### Calculated c-axis phonon-limited electron mobility at 300 K, basal-plane phonon-limited hole mobility at 300 K and elastic constant C11 for crystals that contain nitrogen

For 10 crystals that contain nitrogen, c-axis phonon-limited electron mobility at 300 K, basal-plane phonon-limited hole mobility at 300 K and elastic constant C11 were calculated with PBEsol in Quantum ESPRESSO 7.5, and the table gives the results. Mobilities combine HSE06 bands (VASP) with GGA electron–phonon couplings (Quantum ESPRESSO).

| crystal | structure | c-axis phonon-limited electron mobility at 300 K (cm²/(V s)) | basal-plane phonon-limited hole mobility at 300 K (cm²/(V s)) | C11 (GPa) |
|---|---|---|---|---|
| GaAl3N4 | I-42m | 464.09 | 31.4 | 283 |
| ScAl2GaN4 | R-3m | 171.38 | 34.1 | 500 |
| ScAl2InN4 | R3m | 120.50 | 41.9 | 434 |
| ScAlIn2N4 | R3m | 345.42 | 42.8 | 380 |
| AlB3N4 | P-4m2 | 512.05 | 56.4 | 733 |
| Sc2AlGaN4 | R3m | 230.01 | 61.7 | 450 |
| ScGaInN3 | P3m1 | 292.96 | 69.4 | 379 |
| Y2ScGaN4 | R-3m | 308.43 | 74.3 | 334 |
| YScInN3 | P3m1 | 161.30 | 98.8 | 350 |
| AlB2PN2 | I-4m2 | 164.71 | 226.1 | 469 |

Of all entries, AlB3N4 has the highest elastic constant C11 (733 GPa) and GaAl3N4 the lowest (283 GPa). Knowing the c-axis phonon-limited electron mobility at 300 K of a crystal here says little about its elastic constant C11.